Density and volume per atom for crystals of space group Cmm2

This table collects 19 crystals of space group Cmm2 together with their density and volume per atom. The values come from calculations with r2SCAN, run in VASP.

\begin{tabular}{lrr}
\hline
crystal & density (g/cm³) & volume per atom (Å³) \\
\hline
ZrHfTaNbO8 & 7.56 & 12.288 \\
Hf2WMoSi8 & 8.11 & 14.693 \\
Si2GeC & 3.89 & 15.043 \\
Si5GeC2 & 3.26 & 15.097 \\
WMo & 14.67 & 15.840 \\
NbW2Mo3 & 12.86 & 16.112 \\
TiTa3Mo4 & 12.17 & 16.615 \\
NbW & 13.67 & 16.807 \\
TaW & 17.95 & 16.875 \\
NiCu3Se2S2 & 5.05 & 19.374 \\
TaNbW2S8 & 6.33 & 19.623 \\
Cu3AsSe2S2 & 5.14 & 19.684 \\
TaCu3Se2S2 & 5.67 & 21.742 \\
AlIn3Sb2N2 & 6.02 & 22.181 \\
Hf2TiNbSe8 & 6.36 & 24.565 \\
Sc3Al3Ga2As8 & 3.97 & 24.928 \\
Ga2In2SbP3 & 4.85 & 24.966 \\
CdPb3Te2S2 & 7.36 & 29.703 \\
CdHg3Te2Se2 & 7.21 & 32.436 \\
\hline
\end{tabular}

Knowing the density of a crystal here does not tell you much about its volume per atom. In g/cm³, the density is 1.6605 times the mean atomic mass in u divided by the volume per atom in Å³. The crystals that contain silicon, 3 in all, have a mean volume per atom of 14.944 Å³, while the other crystals have a mean of 20.859 Å³.